**Volume per atom, formation energy and density of crystals that contain nitrogen**

Below are 12 crystals that contain nitrogen. The volume per atom, formation energy and density shown for them are PBE results from VASP.

| crystal | volume per atom (Å³) | formation energy (eV/atom) | density (g/cm³) |
|---|---|---|---|
| CrMoN2 (P3m1) | 9.127 | -0.4364 | 8.0 |
| Al2GaBN4 (Aem2) | 9.571 | -0.9471 | 4.1 |
| NbVN2 (P-6m2) | 9.716 | -1.1180 | 7.3 |
| Ti4CN3 (R-3m) | 9.738 | -1.5429 | 5.2 |
| RuMoN2 (P-3m1) | 9.992 | 0.1176 | 9.3 |
| Ta2Nb4C3N3 (P3m1) | 10.974 | -0.8490 | 10.2 |
| Sc4In2BN7 (Imm2) | 11.601 | -0.6714 | 5.3 |
| Ti3Si3N8 (P-6) | 12.324 | -1.1334 | 3.3 |
| Sc2AlGaN4 (Pm) | 12.767 | -1.2454 | 3.9 |
| AlIn5N6 (P3m1) | 15.167 | -0.0804 | 6.3 |
| Ga2In3AsN4 (R3m) | 16.582 | 0.0296 | 6.2 |
| ZnBi3N (Pm-3m) | 24.423 | 0.6096 | 9.6 |

- ZnBi3N has the highest formation energy here, 0.6096 eV/atom. Ti4CN3 has the lowest, -1.5429 eV/atom.
- The density and the formation energy tend to move together. A higher density usually comes with a higher formation energy. There can be exceptions.
- Compare Ta2Nb4C3N3 with Ga2In3AsN4. The density is 10.2 g/cm³ for Ta2Nb4C3N3 and 6.2 g/cm³ for Ga2In3AsN4. The formation energy is -0.8490 eV/atom for Ta2Nb4C3N3 and 0.0296 eV/atom for Ga2In3AsN4. So here the trend breaks, since the formation energy of Ta2Nb4C3N3 is lower.
- The same thing happens with NbVN2 and Sc4In2BN7. NbVN2 has a density of 7.3 g/cm³, and Sc4In2BN7 has 5.3 g/cm³. That gives NbVN2 the higher density. But in formation energy it is -1.1180 eV/atom against -0.6714 eV/atom, so NbVN2's formation energy is lower.